Below are the electron affinity, ionisation energy and minimum direct gap of 7 films that contain phosphorus. All values were calculated with RPBE in Quantum ESPRESSO 7.5. Structural relaxation had been done separately, with PBE.

| crystal | crystal structure | film | electron affinity (eV) | ionisation energy (eV) | minimum direct gap (eV) |
|---|---|---|---|---|---|
| In3SbAsP(100) | Imm2 | 11.1 Å | 4.08 | 4.6 | 0.5 |
| Al5As3P2(11-20) | R3m | 8.0 Å | 4.15 | 5.4 | 1.5 |
| Mg2PCl(11-20) | P3m1 | 11.9 Å | 3.21 | 4.9 | 1.7 |
| Ga2SbP(110) | Pmn2_1 | 10.7 Å | 3.80 | 4.8 | 1.0 |
| Al2GaAs2P(100) | I-4m2 | 8.0 Å | 4.04 | 5.2 | 1.6 |
| InBP2(11-20) | R3m | 7.4 Å | 4.27 | 4.9 | 0.8 |
| LiMgP(10-10) | P-62m | 22.7 Å | 3.27 | 3.7 | 0.8 |

A higher ionisation energy tended to go with a larger minimum direct gap. A counterexample was Al5As3P2(11-20) compared with Mg2PCl(11-20). Its ionisation energy of 5.4 eV exceeded the 4.9 eV of Mg2PCl(11-20), but its minimum direct gap of 1.5 eV was smaller than the 1.7 eV of Mg2PCl(11-20).